The table below holds the work function, maximum atomic spin moment and density of states near the Fermi level for 10 films with (110) faces. All values are computed with RPBE in SIESTA 5.4.2. I took the crystal structures as relaxed with PBE and did not relax them again.

\begin{tabular}{lrrrrr}
\hline
crystal & crystal structure & film & work function (eV) & max. spin moment of an atom (μB) & DOS within 0.2 eV of the Fermi level (states/eV per atom) \\
\hline
Cr3Se4(110) & C2/m & 10.5 Å & 4.82 & 3.48 & 0.344 \\
CrAu4(110) & I4/m & 13.9 Å & 4.39 & 3.85 & 0.391 \\
Fe2CoNi(110) & Pmmm & 8.2 Å & 4.38 & 2.92 & 1.160 \\
MnZnPd2(110) & Pmmm & 6.7 Å & 4.30 & 4.32 & 0.389 \\
VCo2Si(110) & Heusler & 8.0 Å & 4.27 & 0.93 & 0.741 \\
VPtSi(110) & half-Heusler & 8.2 Å & 4.15 & 2.23 & 0.704 \\
Fe4Ni3(110) & C2/m & 11.8 Å & 4.12 & 2.83 & 0.959 \\
FeNi(110) & P4mm & 7.1 Å & 3.93 & 3.10 & 1.070 \\
Ti2MnCo(110) & P4/mmm & 8.4 Å & 3.72 & 2.44 & 0.783 \\
ZrCrRu2(110) & P4/mmm & 4.5 Å & 3.58 & 2.76 & 1.220 \\
\hline
\end{tabular}

I see a tendency for crystals with a higher density of states near the Fermi level to have a smaller work function, with some exceptions. Compare Fe2CoNi(110) with VPtSi(110). With 1.160 states/eV per atom against 0.704 states/eV per atom, Fe2CoNi(110) has a higher density of states near the Fermi level, yet its work function of 4.38 eV is larger than the 4.15 eV of VPtSi(110). Of all the crystals here, Cr3Se4(110) has the largest work function (4.82 eV) and ZrCrRu2(110) the smallest work function (3.58 eV).